Computed values for films with (001) faces that contain indium: surface energy and mean nearest-neighbour distance

The table lists the surface energy and mean nearest-neighbour distance of 11 films with (001) faces that contain indium, calculated with PET-OMat-S in UPET.

| crystal | crystal structure | film | surface energy (J/m²) | mean nearest-neighbour distance (Å) |
|---|---|---|---|---|
| InN(001) | rock salt | 7.1 Å | 0.670 | 2.32 |
| Ca2InN(001) | Cmcm | 5.0 Å | 0.505 | 2.49 |
| InSb(001) | Pa-3 | 4.0 Å | 0.217 | 2.84 |
| ScInN2(001) | I4_1/amd | 9.1 Å | 0.917 | 2.23 |
| GaInO3(001) | C2/m | 11.8 Å | 1.280 | 1.92 |
| In2AsP(001) | P2_13 | 3.7 Å | 0.257 | 2.56 |
| AlGaInN3(001) | P2_1 | 4.9 Å | 1.856 | 1.88 |
| In(001) | bcc | 9.5 Å | 0.372 | 3.23 |
| In2WO6(001) | P4_2/mnm | 4.8 Å | 1.319 | 1.99 |
| In2Ni3Bi2(001) | C2/m | 5.1 Å | 0.638 | 2.58 |
| In2B(001) | Pnnm | 3.8 Å | 0.465 | 2.23 |

Of the crystals in the table, AlGaInN3(001) has the highest surface energy (1.856 J/m²) and InSb(001) has the lowest surface energy (0.217 J/m²). As a tendency, a higher surface energy goes with a smaller mean nearest-neighbour distance. A few crystals may depart from it. An exception can be seen in In2Ni3Bi2(001) and In2B(001). With a surface energy of 0.638 J/m² against 0.465 J/m², In2Ni3Bi2(001) has the higher surface energy, and still its mean nearest-neighbour distance is larger: 2.58 Å against 2.23 Å for In2B(001).